Computed band gap, bulk modulus and elastic constant C11 of crystals that contain strontium

The table below lists band gap, bulk modulus and elastic constant C11 for 11 crystals that contain strontium. All values were calculated with PBE in CP2K 2026.2.

```
crystal,band gap (eV),bulk modulus (GPa),C11 (GPa)
SrLi3ScTe4 (P-43m),1.87,31,44
SrIn2Si2 (I4/mmm),0.00,47,62
BaSrSO (R3m),2.37,53,78
Sr2AsH (P4/mmm),0.00,36,79
SrPbF4 (R-3m),4.56,65,100
Sr6BiPN2 (Fm-3m),0.32,46,102
SrSi2 (CdI2 type),0.00,56,125
SrHfS3 (cubic perovskite),0.67,79,158
SrCaO2 (P-6m2),3.06,87,160
SrPbO3 (cubic perovskite),0.00,100,215
SrAs2O6 (P-31m),2.87,103,244
```

- SrAs2O6 has the highest elastic constant C11 in the table, at 244 GPa. SrLi3ScTe4 has the lowest, at 44 GPa.
- Crystals with a higher elastic constant C11 mostly have a higher bulk modulus as well.
- An exception: Sr2AsH has a higher elastic constant C11 than SrIn2Si2 (79 GPa, 62 GPa), but a lower bulk modulus (36 GPa, 47 GPa).
- The 4 crystals that contain oxygen have a mean elastic constant C11 of 174 GPa. The others average 96 GPa.

Measured band gaps are usually larger than those calculated with PBE.